**Calculated distance to the site's neighbours, change in volume per atom and substitution energy of point defects in crystals that contain tantalum**

PET-OMAD-S calculations in UPET 0.3.1 gave the distance to the site's neighbours, change in volume per atom and substitution energy listed here for 15 point defects in crystals that contain tantalum.

```
crystal    crystal structure                                                                 defect  mean distance to neighbours (Å)  change in volume (%)  substitution energy (eV)
TaNb2Ru2W               P4mm                                              V-doped, cell of 24 atoms                           2.7132                 -1.14                      0.33
HfTa4C5                 R-3m                                             Ti-doped, cell of 40 atoms                           2.2263                 -0.86                      0.22
Ta2O5                   Cmmm                                              W-doped, cell of 28 atoms                           1.9367                 -0.62                      2.72
ScTaPb2O6               Amm2                                             Bi-doped, cell of 30 atoms                           2.2798                 -0.58                      0.87
TaWMoP3                 P3m1                                             Ti-doped, cell of 24 atoms                           2.4826                 -0.48                     -0.69
Ta3WMo3                  R3m  Ti-doped, −2.25% biaxial strain in the (0001) plane, cell of 28 atoms                           2.9213                 -0.31                     -0.05
Ta3Al5                P4/mmm                                             Ge-doped, cell of 32 atoms                           2.8402                 -0.06                      0.47
YTaC2                   R-3m                                             Nb-doped, cell of 28 atoms                           2.2532                  0.08                      0.31
Ta6AlSiC4              P-6m2                                             Ge-doped, cell of 48 atoms                           2.6904                  0.25                      0.25
TaCo3             Cu3Au type                                             Sc-doped, cell of 32 atoms                           2.5647                  0.30                      0.70
TaW2Mo2C5               P3m1                                             Nb-doped, cell of 40 atoms                           2.2299                  0.45                      0.00
Ta5NbC6                 P2/m                                             Hf-doped, cell of 24 atoms                           2.2568                  0.81                     -0.92
TaNbVC3                 P3m1                                             Hf-doped, cell of 24 atoms                           2.2410                  0.85                     -0.91
TiTaAl4                 Amm2                                             Pb-doped, cell of 36 atoms                           2.8995                  1.76                      2.06
TaNbC2                 P-6m2                                             Pb-doped, cell of 36 atoms                           2.5103                  2.10                      4.83
```

The highest substitution energy belongs to Pb-doped TaNbC2 (4.83 eV), the lowest to Hf-doped Ta5NbC6 (-0.92 eV). Sorting by distance to the site's neighbours gives no clear order in substitution energy. With distance to the site's neighbours 2.4826 Å for Ti-doped TaWMoP3 and 2.5103 Å for Pb-doped TaNbC2, the two are close, yet their substitution energies differ clearly: -0.69 eV against 4.83 eV. All defects are neutral. Energies refer to exchange of atoms with the pure elements.